VASP 6.6.1 was used with PBE to calculate the density and volume per atom of the 12 crystals that contain oxygen tabulated below. Please note that the mean atomic mass is fixed by the formula alone and is not one of the calculated quantities.

| crystal | structure | density (g/cm³) | mean atomic mass (u) | volume per atom (Å³) |
|---|---|---|---|---|
| TaAlO4 | Cmmm | 7.09 | 45.3 | 10.6 |
| HfSiO4 | I-4m2 | 6.50 | 45.1 | 11.5 |
| CrPdO2 | R-3m | 6.68 | 47.6 | 11.8 |
| YMg2O2 | P-3m1 | 3.99 | 33.9 | 14.1 |
| Zn6O | P-3m1 | 6.83 | 58.3 | 14.2 |
| Ta2Si2O | R-3m | 10.07 | 86.8 | 14.3 |
| Ga2O | I4/mcm | 5.80 | 51.8 | 14.8 |
| FePb2O4 | P-42m | 7.10 | 76.3 | 17.8 |
| Zn4SeO3 | P4/mmm | 4.08 | 48.6 | 19.8 |
| Ho2O | Fmmm | 9.13 | 115.3 | 21.0 |
| Sn3Te2O | P4/nmm | 5.54 | 104.6 | 31.4 |
| Cs3O2 | P-3m1 | 4.31 | 86.1 | 33.2 |

Crystals with a larger volume per atom generally also have a higher mean atomic mass, although the pattern is not without exceptions. Zn4SeO3 and Ta2Si2O go against this tendency. The volume per atom of Zn4SeO3 is larger (19.8 Å³ compared with 14.3 Å³), but its mean atomic mass, at 48.6 u, is lower than the 86.8 u of Ta2Si2O. The same holds for YMg2O2 compared with TaAlO4: although the volume per atom of YMg2O2 (14.1 Å³) is larger than that of TaAlO4 (10.6 Å³), the mean atomic mass of YMg2O2 is lower, at 33.9 u against 45.3 u.